Using GPAW 26.7.0 with GLLB-SC, we calculated the effective hole masses for 9 crystals of space group Cmm2. The table shows what came out. Before these calculations, the structures were relaxed with a different method, r2SCAN. The column with the mean atomic mass needs no calculation, since the formula fixes it.

| crystal | mean atomic mass (u) | hole mass (mₑ) |
|---|---|---|
| Nb2MoO8 | 37 | 2.697 |
| Ta2MoO8 | 53 | 2.552 |
| V2MoO8 | 30 | 2.154 |
| Mg3Zn3Cd2S8 | 47 | 0.604 |
| NbCu3Se2S2 | 63 | 0.651 |
| VCu3Se2S2 | 58 | 0.608 |
| Hf2SiGeO8 | 49 | 2.112 |
| Mg3Zn3Cd2Se8 | 70 | 0.424 |
| Mg3Zn3Cd2Te8 | 95 | 0.329 |

Nb2MoO8 has the largest effective hole mass here, 2.697 mₑ, while Mg3Zn3Cd2Te8 has the smallest effective hole mass, 0.329 mₑ. On the whole, the effective hole mass goes down as the mean atomic mass goes up: where the mean atomic mass is higher, the effective hole mass tends to be smaller. Not every pair fits. Ta2MoO8 has a mean atomic mass of 53 u and Mg3Zn3Cd2S8 one of 47 u, so the mean atomic mass of Ta2MoO8 is higher, but the effective hole mass of Ta2MoO8 is larger: 2.552 mₑ, compared with 0.604 mₑ for Mg3Zn3Cd2S8. The series Mg3Zn3Cd2S8 0.604 mₑ, Mg3Zn3Cd2Se8 0.424 mₑ, Mg3Zn3Cd2Te8 0.329 mₑ swaps one element for the next one down its group, and each step lowers the effective hole mass.